### Table of shear modulus, density and formation energy for crystals of space group R-3m

For 17 crystals of space group R-3m, I calculated the shear modulus, density and formation energy with MACE-MPA-0+D3(BJ) as implemented in MACE. The results are collected in the following table. The column with the mean atomic mass is determined by the formula of each crystal rather than by the calculations.

| crystal | shear modulus (GPa) | mean atomic mass (u) | density (g/cm³) | formation energy (eV/atom) |
|---|---|---|---|---|
| SiC5N8 | 149.5 | 14 | 3.6 | 0.792 |
| Sc4AlN5 | 162.9 | 28 | 4.3 | -1.945 |
| Sc4GaN5 | 146.1 | 32 | 4.9 | -1.737 |
| YSc4N5 | 159.9 | 34 | 4.7 | -2.040 |
| MgAl2Se2S2 | 24.7 | 43 | 3.2 | -1.162 |
| Sc3In2N5 | 118.0 | 43 | 6.2 | -1.198 |
| YSc2In2N5 | 107.2 | 48 | 6.4 | -1.136 |
| Zn2GaIn3O8 | 60.1 | 48 | 6.5 | -1.769 |
| Ga3InCd2O8 | 49.1 | 48 | 6.6 | -1.799 |
| InCuO2 | 29.9 | 53 | 6.2 | -1.270 |
| GaIn3Cd2O8 | 44.8 | 55 | 6.7 | -1.700 |
| KSbS2 | 21.4 | 56 | 3.6 | -0.824 |
| RbKSn2O3 | 18.1 | 59 | 4.2 | -1.621 |
| Sn2TeS3 | 21.3 | 77 | 5.1 | -0.420 |
| As2Te2Se | 14.0 | 97 | 6.1 | -0.061 |
| NaLaTe2 | 18.3 | 104 | 5.2 | -1.403 |
| CsLaTe2 | 15.3 | 132 | 5.1 | -1.480 |

The lowest shear modulus in this set is that of As2Te2Se (14.0 GPa), and the highest is that of Sc4AlN5 (162.9 GPa). Looking at the shear moduli and mean atomic masses together, a higher shear modulus is mostly accompanied by a lower mean atomic mass. For YSc2In2N5 and MgAl2Se2S2, the trend is reversed: YSc2In2N5 has the higher shear modulus of the two (107.2 GPa and 24.7 GPa), but the mean atomic mass of YSc2In2N5 (48 u) is higher than that of MgAl2Se2S2 (43 u). I find a mean shear modulus of 140.6 GPa for the 6 crystals that contain nitrogen, and 28.8 GPa for the rest.